The table holds the distance to the site's neighbours and change in volume per atom of 15 point defects in crystals that contain scandium. All values are my own calculations with MACE-MPA-0, run in MACE 0.3.16.

```
crystal,crystal structure,defect,mean distance to neighbours (Å),change in volume (%)
ScCd3,P6_3/mmc,"W-doped, cell of 24 atoms",3.0423,-3.139
Sc3In5N8,Cmm2,20% Zn,2.1023,-2.076
Sc2SnPbO6,R3,"Ti-doped, cell of 30 atoms",2.0302,-0.958
Sc3InN4,Cmmm,"Sn-doped, cell of 32 atoms",2.2546,-0.456
Sc3GeN2,P6_3/mmc,"O-doped, cell of 36 atoms",2.2793,-0.245
Y2Sc5InN8,C222,"Mg-doped, cell of 32 atoms",2.3584,0.064
ScTaO4,I-4m2,5% F,2.2666,0.227
ScGaO3,C2/m,8.33% N,1.9803,0.589
ScTaH2,Pmmm,"12.5% Bi, −0.75% biaxial strain in the (001) plane",2.8723,1.048
ScIn3O6,R3,"Hg-doped, cell of 40 atoms",2.3992,1.413
NaScO2,R-3m,"Sr-doped, +4.5% biaxial strain in the (0001) plane, cell of 28 atoms",2.5261,1.958
Y6ScAlN8,C2/m,6.25% C,2.4237,2.046
ScN,I4/mmm,"6.25% Ge, −3% biaxial strain in the (001) plane",2.4118,2.097
Sc4In3N7,C2/m,16.7% Pb,2.4418,2.328
Sc2Ge2O7,C2/m,"P-doped, cell of 33 atoms",2.1691,3.772
```

Knowing the distance to the site's neighbours of a crystal in this table tells me little about its change in volume per atom.